We calculated the formation energy, density of states near the Fermi level and density of 12 crystals that contain cobalt with WC in SIESTA 5.4.2. The table reports the results. No calculation enters the mean atomic mass. It is derived from the formula of each crystal.

<table>
<tr><th>crystal</th><th>structure</th><th>formation energy (eV/atom)</th><th>DOS within 0.2 eV of the Fermi level (states/eV per atom)</th><th>density (g/cm³)</th><th>mean atomic mass (u)</th></tr>
<tr><td>TaCo6W</td><td>P-6m2</td><td>−0.20</td><td>0.9</td><td>13.1</td><td>89.80</td></tr>
<tr><td>TaCo6W</td><td>P4/mmm</td><td>−0.19</td><td>0.9</td><td>13.0</td><td>89.80</td></tr>
<tr><td>NbCo6W</td><td>P-6m2</td><td>−0.18</td><td>1.0</td><td>11.5</td><td>78.79</td></tr>
<tr><td>TaCo6Mo</td><td>P4/mmm</td><td>−0.16</td><td>1.0</td><td>11.5</td><td>78.81</td></tr>
<tr><td>Co2Ni3PdRu2</td><td>Pmm2</td><td>0.20</td><td>1.6</td><td>10.6</td><td>75.31</td></tr>
<tr><td>CoPd5Ge3</td><td>Amm2</td><td>−0.44</td><td>0.5</td><td>10.3</td><td>89.88</td></tr>
<tr><td>CoCu5Ag2</td><td>P3m1</td><td>0.19</td><td>0.5</td><td>9.6</td><td>74.05</td></tr>
<tr><td>Ta2Al3Co</td><td>R-3m</td><td>−0.40</td><td>0.8</td><td>9.6</td><td>83.63</td></tr>
<tr><td>Fe2Co2Ni3Pd</td><td>Pmm2</td><td>−0.04</td><td>0.7</td><td>9.4</td><td>64.01</td></tr>
<tr><td>TiAl4CoNi2</td><td>Pm</td><td>−0.30</td><td>0.6</td><td>4.9</td><td>41.51</td></tr>
<tr><td>Li2CoGeO4</td><td>P2/m</td><td>−1.75</td><td>0.4</td><td>4.9</td><td>26.18</td></tr>
<tr><td>Li2CrCoP2</td><td>P-4m2</td><td>−0.64</td><td>0.3</td><td>3.8</td><td>31.13</td></tr>
</table>

Where the density is higher, the mean atomic mass is usually higher too. One exception is NbCo6W. Its density of 11.5 g/cm³ exceeds the 10.3 g/cm³ of CoPd5Ge3, but its mean atomic mass (78.79 u) is lower than that of CoPd5Ge3 (89.88 u).

Of the two crystals, CoPd5Ge3 has the heavier atoms. It is nonetheless the less dense one. The reason is the volume per atom, which is 14.467 Å³ for CoPd5Ge3 and 11.373 Å³ for NbCo6W. The extra room more than offsets the extra mass. Among these crystals, TaCo6W (P-6m2) reaches the highest density. The crystal with the lowest density is Li2CrCoP2.